**Results for films that contain cadmium: minimum direct gap and ionisation energy**

The table below lists the minimum direct gap and ionisation energy of 8 films that contain cadmium, as calculated with HSE06@PBE in GPAW 26.7.0. Structural relaxation was carried out earlier with PBEsol, and the relaxed structures served as input for these calculations.

```
crystal,crystal structure,film,minimum direct gap (eV),ionisation energy (eV)
CdSO4(100),Pmn2_1,9.8 Å,5.21,9.01
Cd2HgF6(100),Immm,7.7 Å,4.13,8.95
CaCdF4(11-20),R-3m,5.7 Å,6.21,8.42
ZnCdSnO4(010),–,"10 Å, Zn at the surface",2.46,8.03
ZnCdO2(100),Pmn2_1,8.5 Å,2.23,7.14
Zn2Cd2S3O(11-20),–,"8 Å, O at the surface",2.96,6.76
Cd2HgSe2S(100),Imm2,4.3 Å,2.39,6.17
CdGeP2(110),I-42d,6.1 Å,1.18,5.85
```

The largest minimum direct gap in this set belongs to CaCdF4(11-20) (6.21 eV), and the smallest minimum direct gap belongs to CdGeP2(110) (1.18 eV). Across the table, crystals with a higher ionisation energy mostly have a larger minimum direct gap as well, although the link is not strict. The tendency does not hold for CdSO4(100) and CaCdF4(11-20). Here the crystal with the higher ionisation energy is CdSO4(100) (9.01 eV against 8.42 eV), but the minimum direct gap of CdSO4(100) (5.21 eV) is smaller than that of CaCdF4(11-20) (6.21 eV).